For 9 crystals of space group R-3c, the maximum zone-centre phonon frequency without LO shift and elastic constant C11 were obtained from PBEsol calculations in the unnamed code and are collected in the following table.

```
crystal   max. phonon at Γ, no LO shift (cm⁻¹)  C11 (GPa)
Zr3N                                       517     231.76
Zr3C                                       549     217.21
ScInO3                                     642     273.87
AlInO3                                     700     324.80
Lu2O3                                      603     289.58
Al2O3                                      731     466.51
Ni2CuSn3                                   259     162.87
Y2O3                                       578     269.81
NbAl5                                      382     201.88
```

On the whole, crystals with a higher elastic constant C11 are found to have a higher maximum zone-centre phonon frequency without LO shift. A deviation is observed for Zr3N compared with Zr3C. Its elastic constant C11 is higher (231.76 GPa against 217.21 GPa), but its maximum zone-centre phonon frequency without LO shift (517 cm⁻¹) is lower than that of Zr3C (549 cm⁻¹). Among the crystals considered, Al2O3 has the highest maximum zone-centre phonon frequency without LO shift, at 731 cm⁻¹, while the lowest maximum zone-centre phonon frequency without LO shift, 259 cm⁻¹, is obtained for Ni2CuSn3. When the crystals are grouped, the 5 that contain oxygen show a mean maximum zone-centre phonon frequency without LO shift of 651 cm⁻¹, while the remainder show 427 cm⁻¹.